For 16 crystals of three elements I calculated the densities of states near the Fermi level with PBEsol+SOC, running the calculations in GPAW 26.7.0. The results are in the table that follows. For the structures themselves I relied on a prior relaxation with r2SCAN. I did not calculate the mean atomic mass. It comes directly from the chemical formula.

```
crystal   structure  DOS within 0.2 eV of the Fermi level (states/eV per atom)  mean atomic mass (u)
NbMoC2         Pmm2                                                      0.639                    53
WGeC2           R3m                                                      0.334                    70
BaIr2B2      I4/mmm                                                      0.250                   109
YRh2Si2      I4/mmm                                                      0.454                    70
Ti3PdSi4         Pm                                                      0.685                    45
RuMo2Si6      P-3m1                                                      0.551                    51
WSiC2           R3m                                                      0.362                    59
PtIrGe2      Pmn2_1                                                      0.162                   133
HfNiGe2      Pmn2_1                                                      0.412                    96
Ti2Al6Mo       C222                                                      0.934                    39
SrAlGe        P-6m2                                                      0.425                    62
Ga4SbN3        P3m1                                                      0.136                    55
WSiGe          I4mm                                                      0.152                    95
HfZn3Ga3       R-3m                                                      0.275                    83
Pt2SiGe      Pmn2_1                                                      0.252                   123
Ti2NbAl6       C222                                                      1.067                    39
```

Crystals with a higher mean atomic mass mostly have a lower density of states near the Fermi level. The tendency does not hold for HfNiGe2 and Ga4SbN3. The mean atomic mass of HfNiGe2 is 96 u and that of Ga4SbN3 is 55 u, but the density of states near the Fermi level of HfNiGe2, 0.412 states/eV per atom, is higher than the 0.136 states/eV per atom of Ga4SbN3. The highest density of states near the Fermi level in the table belongs to Ti2NbAl6, at 1.067 states/eV per atom, and the lowest to Ga4SbN3, at 0.136 states/eV per atom. Averaged over the 3 crystals that contain titanium, the density of states near the Fermi level is 0.895 states/eV per atom, compared with 0.339 states/eV per atom for the remaining crystals.